Defect formation energy, maximum gap near the Fermi level and maximum shift of a host atom for a set of selenium interstitials in crystals that contain selenium

We report calculated defect formation energy, maximum gap near the Fermi level and maximum shift of a host atom for 14 selenium interstitials in crystals that contain selenium. Calculations used PBEsol in VASP 6.6.1.

| crystal | crystal structure | defect | defect formation energy (eV) | max. gap near the Fermi level (eV) | max. shift of a host atom (Å) |
|---|---|---|---|---|---|
| MgSc2Se4 | spinel | Se interstitial, cell of 29 atoms | 0.953 | 0.82 | 1.27 |
| Cd3TeSeS | P3m1 | Se interstitial, cell of 25 atoms | 1.353 | 0.27 | 1.07 |
| Zn2TeSe | R3m | Se interstitial, +0.5% biaxial strain in the (0001) plane, cell of 29 atoms | 1.500 | 0.89 | 1.29 |
| Zn4CdSe4S | R3m | Se interstitial, cell of 31 atoms | 1.555 | 0.94 | 1.21 |
| AlAgSe2 | I-42d | Se interstitial, cell of 33 atoms | 1.581 | 0.96 | 1.47 |
| Zn2Cd2SeS3 | Pm | Se interstitial, cell of 33 atoms | 1.593 | 0.96 | 1.11 |
| Zn6Te3Se2S | Pm | Se interstitial, cell of 25 atoms | 1.627 | 1.02 | 1.13 |
| BaCu2Se2 | I4/mmm | Se interstitial, cell of 26 atoms | 1.702 | 0.37 | 1.60 |
| CdCu2SiSe4 | I-4 | Se interstitial, cell of 33 atoms | 1.877 | 0.33 | 0.96 |
| Zn6TeSe3S2 | Pm | Se interstitial, cell of 25 atoms | 2.304 | 0.88 | 1.15 |
| GaCu2BSe4 | I-4 | Se interstitial, cell of 33 atoms | 2.483 | 0.72 | 0.91 |
| Be4TeSe3 | P-43m | Se interstitial, cell of 33 atoms | 2.615 | 1.78 | 1.12 |
| CdSe | zinc blende | Se interstitial, cell of 33 atoms | 2.653 | 0.25 | 1.27 |
| Cs2Se | Pnma | Se interstitial, cell of 25 atoms | 3.134 | 1.96 | 1.04 |

The largest maximum gap near the Fermi level is found for the Se interstitial in Cs2Se, the smallest maximum gap near the Fermi level for the Se interstitial in CdSe. Maximum gap near the Fermi level varies independently of defect formation energy across the listed crystals, as far as the table shows. Crystals that contain copper (3 in total) show a mean maximum gap near the Fermi level of 0.47 eV, compared with 0.98 eV for the others.

Defect energies are computed for neutral defects, using the pure elements as the reference for exchanged atoms.